Band gaps for a set of crystals of space group Pnma

For 10 crystals of space group Pnma, the band gaps given below were obtained from HSE06 calculations carried out in the unnamed code. The crystal structures used here had previously been relaxed with r2SCAN. Of the quantities in the table, the mean atomic mass alone is fixed by the formula and is not a calculated result.

```
crystal,mean atomic mass (u),band gap (eV)
CaVO3,27.8,0.00
CaRuO3,37.8,0.00
CuAsS2,50.6,1.06
YCuS2,54.1,1.94
CoGe,65.8,0.00
LuTa3O9,66.3,4.28
Lu3NbO7,66.3,4.42
CuBiS2,84.2,1.33
LaYSe3,92.9,2.68
RbPbBr3,106.5,3.65
```

A similar mean atomic mass does not imply a similar band gap: CoGe and LuTa3O9 agree closely in mean atomic mass (65.8 u and 66.3 u), yet their band gaps are 0.00 eV and 4.28 eV. A higher mean atomic mass is, for most entries, accompanied by a larger band gap. The trend does not hold for LaYSe3 and Lu3NbO7. Although the mean atomic mass of LaYSe3, 92.9 u, is higher than that of Lu3NbO7, 66.3 u, the band gap of LaYSe3 (2.68 eV) is smaller than that of Lu3NbO7 (4.42 eV).